For 13 crystals that contain antimony, I calculated the minimum optical phonon frequency and maximum zone-centre phonon frequency without LO shift with PBE in VASP, and the results are in the table below.

```
crystal,min. optical phonon at Γ (cm⁻¹),"max. phonon at Γ, no LO shift (cm⁻¹)"
GaIn4Sb3P2 (R3m),28,315.83
MnZnSb2O7 (C2),32,833.00
Al5InSb6 (P31m),43,304.26
Ga4Sb3P (P-43m),61,289.44
In2SbP (R-3m),69,165.70
Al4GaSb2As3 (R3m),37,358.89
KAg2SbS4 (I-42m),15,351.24
SbTe4 (P4/mcc),-27,152.99
Al3In2Sb4As (R3m),27,310.67
In4SbP3 (P-43m),53,282.51
Al4SbAsP2 (P-42m),87,390.39
GaIn2SbP2 (P3m1),35,309.81
LaPtSb (P-6m2),-40,178.65
```

I can't see any clear relation between the maximum zone-centre phonon frequency without LO shift and the minimum optical phonon frequency in this table. MnZnSb2O7 has the highest maximum zone-centre phonon frequency without LO shift in the table, at 833.00 cm⁻¹, and SbTe4 the lowest, at 152.99 cm⁻¹. About the phonon table: frequencies shown with a minus sign are imaginary, so the structure they belong to is not stable as given.